Table of minimum optical phonon frequency and formation energy for crystals that contain silver

The table lists the minimum optical phonon frequency and formation energy of 21 crystals that contain silver, calculated with LDA in CP2K 2026.2. Mean atomic masses are derived from the formulas, not from the calculations.

| crystal | min. optical phonon at Γ (cm⁻¹) | formation energy (eV/atom) | mean atomic mass (u) |
|---|---|---|---|
| AgBiAsI (R3m) | 52.6 | −0.1722 | 130 |
| AgSbI4 (P3m1) | 21.5 | −0.4788 | 123 |
| AgBiSe2 (R-3m) | 74.0 | −0.2159 | 119 |
| AgBiPI (R3m) | 57.6 | −0.1166 | 119 |
| TlAgSe2 (I-42d) | 28.6 | −0.1390 | 118 |
| InAgSb2 (P-6m2) | 38.1 | 0.0676 | 117 |
| AgSn4 (P-6m2) | −30.4 | 0.1342 | 117 |
| ZrAg (P4/nmm) | 132.2 | −0.1833 | 100 |
| Ca3Ag3Bi2P (P-6) | 51.9 | −0.6964 | 99 |
| AlAgTe2 (P-42_1m) | −97.8 | −0.1580 | 98 |
| InAgSe2 (P3m1) | 26.5 | −0.2854 | 95 |
| InAgSe2 (I-42d) | 27.9 | −0.3639 | 95 |
| InAgSe2 (P-4m2) | 32.0 | −0.3520 | 95 |
| YInAg2Se4 (I-4) | 19.3 | −0.6681 | 92 |
| CrAgTeSe (R3m) | 56.0 | −0.1340 | 92 |
| Cu2AgSn (P-6m2) | 89.4 | 0.2069 | 88 |
| Ti2InAg (P4mm) | 121.2 | −0.0858 | 80 |
| YInAg2S4 (I-4) | 26.0 | −0.8811 | 68 |
| ZnCuAgSnS4 (I-4) | 55.5 | −0.5195 | 60 |
| ZnCuAgGeS4 (I-4) | 59.6 | −0.5251 | 55 |
| Al3Ni2Ag (P2/m) | 110.5 | −0.3906 | 51 |

Of the crystals listed, ZrAg has the highest minimum optical phonon frequency (132.2 cm⁻¹) and AlAgTe2 the lowest (−97.8 cm⁻¹). The data show no systematic dependence of mean atomic mass on minimum optical phonon frequency. The minimum optical phonon frequency of CrAgTeSe, 56.0 cm⁻¹, is close to that of ZnCuAgSnS4, 55.5 cm⁻¹. Their mean atomic mass differs markedly, 92 u against 60 u. The table reports imaginary phonon frequencies as negative values. A structure with at least one imaginary frequency is not stable in this form.